Crystals of four elements: formation energy, minimum direct gap and mean nearest-neighbour distance

Here we consider 11 crystals of four elements and report their formation energy, minimum direct gap and mean nearest-neighbour distance, which were calculated at the PBE level with VASP. The mean atomic mass listed in the table follows from the formula alone and was not computed.

```
crystal,formation energy (eV/atom),mean atomic mass (u),minimum direct gap (eV),mean nearest-neighbour distance (Å)
NaLiB2O4 (I-4),-2.2565,14.44,6.750,1.66
BaTa2Nb2O11 (R-3m),-2.8088,53.81,2.554,1.94
ZnGa4CdO8 (F-43m),-1.6892,41.76,1.859,2.03
Sc4ZnCdO8 (F-43m),-2.8731,34.69,2.943,2.10
BaCaZr2O6 (P4mm),-3.2312,45.59,3.343,2.18
Cs4PdPtF12 (R-3m),-2.1754,58.95,1.649,2.25
Zn5Te2SeS2 (Imm2),-0.6069,72.52,0.959,2.49
Zn3CdTe2S2 (P-4m2),-0.5514,78.48,0.778,2.53
Mg2Zn3Cd2Te7 (R3m),-0.5627,97.34,0.813,2.74
Li4CuAgSb2 (R3m),-0.4427,55.34,0.414,2.77
MgPb2SeS2 (Imm2),-0.7608,96.97,1.145,2.78
```

The formation energy and the minimum direct gap broadly move in opposite directions: where the formation energy is higher, the minimum direct gap is usually smaller. Among the departures from this tendency is NaLiB2O4. Its formation energy of −2.2565 eV/atom exceeds the −2.8731 eV/atom of Sc4ZnCdO8, whereas its minimum direct gap (6.750 eV) is larger than the 2.943 eV found for Sc4ZnCdO8. The minimum direct gap ranges from 0.414 eV for Li4CuAgSb2 to 6.750 eV for NaLiB2O4. Averaged over the 5 crystals that contain oxygen, the minimum direct gap is 3.490 eV, while the remaining crystals average 0.960 eV. It should be kept in mind that such calculations say nothing about whether every one of these crystals can be synthesised. Some are known only on paper.